We ran PET-OMAD-S calculations in UPET for 9 crystals that contain nitrogen. The table gives the resulting Young's modulus, longitudinal speed of sound, elastic constant C33 and minimum optical phonon frequency for each of them.

```json
[
  {"crystal": "TiVCN", "structure": "P4/mmm", "Young's modulus (GPa)": 411.37, "longitudinal speed of sound (km/s)": 9.3, "C33 (GPa)": 622, "min. optical phonon at Γ (cm⁻¹)": 228.84},
  {"crystal": "HfTi4CN4", "structure": "R3m", "Young's modulus (GPa)": 405.97, "longitudinal speed of sound (km/s)": 8.0, "C33 (GPa)": 435, "min. optical phonon at Γ (cm⁻¹)": 107.10},
  {"crystal": "TaVN", "structure": "P3m1", "Young's modulus (GPa)": 251.77, "longitudinal speed of sound (km/s)": 5.7, "C33 (GPa)": 395, "min. optical phonon at Γ (cm⁻¹)": 135.54},
  {"crystal": "Zr2HfN3", "structure": "P-3m1", "Young's modulus (GPa)": 358.28, "longitudinal speed of sound (km/s)": 6.8, "C33 (GPa)": 381, "min. optical phonon at Γ (cm⁻¹)": 122.75},
  {"crystal": "GaAlN2", "structure": "P4/mmm", "Young's modulus (GPa)": 410.86, "longitudinal speed of sound (km/s)": 8.9, "C33 (GPa)": 367, "min. optical phonon at Γ (cm⁻¹)": 231.53},
  {"crystal": "Ga3InAsN3", "structure": "P3m1", "Young's modulus (GPa)": 125.82, "longitudinal speed of sound (km/s)": 5.4, "C33 (GPa)": 235, "min. optical phonon at Γ (cm⁻¹)": 60.65},
  {"crystal": "CaZrPN", "structure": "R3m", "Young's modulus (GPa)": 169.44, "longitudinal speed of sound (km/s)": 6.8, "C33 (GPa)": 213, "min. optical phonon at Γ (cm⁻¹)": 140.69},
  {"crystal": "NaSnN", "structure": "P6_3mc", "Young's modulus (GPa)": 98.28, "longitudinal speed of sound (km/s)": 4.7, "C33 (GPa)": 96, "min. optical phonon at Γ (cm⁻¹)": 43.63},
  {"crystal": "LiNO3", "structure": "R-3c", "Young's modulus (GPa)": 76.32, "longitudinal speed of sound (km/s)": 5.9, "C33 (GPa)": 74, "min. optical phonon at Γ (cm⁻¹)": 132.85}
]
```

At the top of the range, the longitudinal speed of sound of TiVCN is highest, at 9.3 km/s. At the bottom sits NaSnN, with 4.7 km/s. As a rule, though not without exceptions, a crystal with a higher longitudinal speed of sound in this table also has a higher Young's modulus. Not every crystal fits, though. LiNO3 has a longitudinal speed of sound of 5.9 km/s against 5.4 km/s for Ga3InAsN3, but its Young's modulus, at 76.32 GPa, is lower than the 125.82 GPa of Ga3InAsN3.